# Point defects in crystals that contain carbon compared by change in volume per atom and distance to the site's neighbours

The table lists the change in volume per atom and distance to the site's neighbours of 14 point defects in crystals that contain carbon, all calculated with PET-OMat-S in UPET.

| crystal | crystal structure | defect | change in volume (%) | mean distance to neighbours (Å) |
|---|---|---|---|---|
| TaC | rock salt | Cr-doped, cell of 32 atoms | −0.9 | 2.20 |
| Nb2C | CdI2 type | 25% N | −0.5 | 2.20 |
| ZrHfC2 | R-3m | N-doped, cell of 28 atoms | −0.4 | 2.34 |
| NbWCN | P3m1 | 25% Ta | −0.2 | 2.24 |
| Nb4AlC3 | P6_3/mmc | 25% Zn | 0.0 | 3.03 |
| Hf2Ta3C5 | R-3m | 6.67% O | 0.3 | 2.39 |
| HfC | P6_3mc | 6.25% N | 0.4 | 2.16 |
| SiC7 | P-42m | Ge-doped, −1% biaxial strain in the (001) plane, cell of 32 atoms | 0.5 | 1.80 |
| Nb4C3 | R-3m | B-doped, cell of 28 atoms | 0.6 | 2.28 |
| Mo2C | Pbcn | 12.5% B | 0.6 | 2.15 |
| SiC | P6_3mc | Al-doped, cell of 48 atoms | 0.8 | 1.99 |
| HfSiC2 | R3m | 7.14% P, +2.25% biaxial strain in the (0001) plane | 2.2 | 2.38 |
| Hf3CN2 | Immm | Cl-doped, cell of 30 atoms | 2.8 | 2.54 |
| Ta3NbC3 | R3m | P-doped, cell of 28 atoms | 2.9 | 2.38 |

- Of all entries, Nb4AlC3 with 25% Zn shows the largest distance to the site's neighbours (3.03 Å), while Ge-doped SiC7 shows the smallest distance to the site's neighbours (1.80 Å).
- Across the table, the change in volume per atom and the distance to the site's neighbours vary without a clear pattern between them.
- Splitting the table, we find a mean distance to the site's neighbours of 2.06 Å among the 3 crystals that contain silicon and 2.36 Å among the remaining ones.